For each of 11 crystals of space group P4/mmm, the table lists the minimum optical phonon frequency, elastic constant C44, shear modulus and formation energy. These are computed values, obtained with PET-MAD-S 1.6 as implemented in UPET.

```
crystal,min. optical phonon at Γ (cm⁻¹),C44 (GPa),shear modulus (GPa),formation energy (eV/atom)
Rb2CuBiF6,-40.1,12,19,-2.41
SrAlS2F,107.0,62,63,-2.37
Cs3Rb2Cl5,17.7,6,10,-2.24
CsAgF2,-181.6,5,7,-1.79
Ba2SbI,28.8,8,15,-1.68
NaCuBr2,-82.6,12,14,-1.03
Sr2BiH,49.6,23,25,-0.90
NbAlRu2,145.4,90,112,-0.63
TiNbAl5W,109.8,81,51,-0.25
BaHfZn2,64.9,28,25,-0.08
PtRhMo6,86.3,106,59,0.04
```

If one sorts the crystals by shear modulus, the elastic constant C44 mostly increases along with it: a higher shear modulus tends to come with a higher elastic constant C44. The tendency does not hold for SrAlS2F and TiNbAl5W. With 63 GPa against 51 GPa, SrAlS2F has the higher shear modulus, but with 62 GPa against 81 GPa, its elastic constant C44 is lower. No crystal in the table exceeds the shear modulus of NbAlRu2, which is 112 GPa, and none falls below that of CsAgF2, which is 7 GPa. Negative entries in the table of phonon frequencies are imaginary frequencies written with a minus sign. Where such an entry appears, the structure is not stable in the form given.